Computed maximum atomic spin moments for a set of crystals of two elements

For 18 crystals of two elements we collect here the maximum atomic spin moments, obtained from calculations with LDA in FLEUR MaX-R8.1. All structures were first relaxed with PBEsol and then used as they were. The mean atomic mass column needs no calculation, since it is fixed by the formula of each crystal.

```
crystal   structure  max. spin moment of an atom (μB)  mean atomic mass (u)
Mn3Ge         Pm-3n                             0.517                    59
Fe5Co3        Im-3m                             2.595                    57
Zr3V          Fm-3m                             1.006                    81
Fe2O3          R-3c                             0.907                    32
CoPt        WC type                             1.862                   127
Ni3Cu          R-3m                             0.590                    60
NiPt2     CdI2 type                             0.734                   150
NiPd           P4mm                             0.757                    83
CrRh3    Cu3Au type                             1.372                    90
MnSi      NiAs type                             0.000                    42
Co3Ir          Pmm2                             1.593                    92
Co2Ir     CdI2 type                             1.498                   103
Mn3Ge    Cu3Au type                             1.551                    59
MnP            Pnma                             0.995                    43
MnS2           Pa-3                             1.024                    40
MnO2       P4_2/mnm                             2.126                    29
CoRu7         Im-3m                             1.299                    96
Co2Pt     CdI2 type                             1.739                   104
```

In this set, no crystal exceeds Fe5Co3 in maximum atomic spin moment (2.595 μB), and none falls below MnSi (0.000 μB). Knowing the maximum atomic spin moment of a crystal here tells us little about its mean atomic mass, since the two do not appear to be related in any clear way. Averaged over the 6 crystals that contain cobalt, the maximum atomic spin moment is 1.764 μB, compared with 0.965 μB for the remaining ones.